**Band gaps of crystals that contain oxygen**

The band gaps were calculated for 16 crystals that contain oxygen. The method is LC-ωPBE. The program is VASP 6.6.1. Before these calculations, the structures were relaxed with r2SCAN. The calculations do not give the mean atomic mass. The formula does.

```
crystal             structure  band gap (eV)  mean atomic mass (u)
BaO                 rock salt          8.558                  76.7
TaBi2SbO8                P2/c          8.861                  70.7
TaVBi2O8                 P2/c          8.854                  64.8
TaBi2PO8                 P2/c         10.292                  63.2
BaCaHf2O6              P4/mmm         10.762                  63.0
SiPbO3       cubic perovskite          8.063                  56.7
Ba2ZrTiO6               Fm-3m          9.213                  51.0
SrGa2Ge2O8                P-3         10.617                  38.5
BaCaTi2O6              P4/mmm          8.524                  36.9
SrTiO3       cubic perovskite          8.565                  36.7
SrAlGaGe2O8                P3         10.990                  35.2
BaMg3O4                 Pm-3m          6.868                  34.3
SrSiO3       cubic perovskite         10.517                  32.7
SrAl2Ge2O8                P-3         11.454                  31.9
SrMgTi2O6               Fm-3m          8.702                  30.4
TiO2                   rutile          8.774                  26.6
```

- The band gap ranges from 6.868 eV for BaMg3O4 to 11.454 eV for SrAl2Ge2O8.
- In this table, the band gap does not follow the mean atomic mass in any clear way.
- Among the crystals, 3 contain germanium. On average, their band gap is 11.020 eV. The remaining crystals average 8.966 eV.